Calculated band gaps for crystals of space group P2

We calculated the band gaps of 10 crystals of space group P2 with r2SCAN+rVV10, using VASP. The table shows the results. Before these calculations, the structures were relaxed with a different method, r2SCAN. The mean atomic mass in the table is not a calculated result but follows directly from the formula.

| crystal | mean atomic mass (u) | band gap (eV) |
|---|---|---|
| CuAu3Sn2Sb2 | 141.9 | 0.00 |
| Hf3WSi5Ge3 | 89.8 | 0.00 |
| Si4GeSn3 | 67.6 | 0.00 |
| ZrTaNbSi6 | 59.3 | 0.00 |
| TaAl2BiO8 | 47.7 | 2.04 |
| YScTaNbO8 | 44.6 | 4.12 |
| HfSiGeO6 | 41.7 | 4.96 |
| Ge3SnO8 | 38.7 | 2.38 |
| NbSiGeO6 | 32.2 | 0.00 |
| ZrSiGeO6 | 32.0 | 5.05 |

Crystals with a higher mean atomic mass mostly have a smaller band gap. TaAl2BiO8 goes against this tendency: its mean atomic mass is higher than that of NbSiGeO6 (47.7 u against 32.2 u), yet its band gap is larger (2.04 eV against 0.00 eV). The 6 crystals that contain oxygen have a mean band gap of 3.09 eV, while the others have one of 0.00 eV.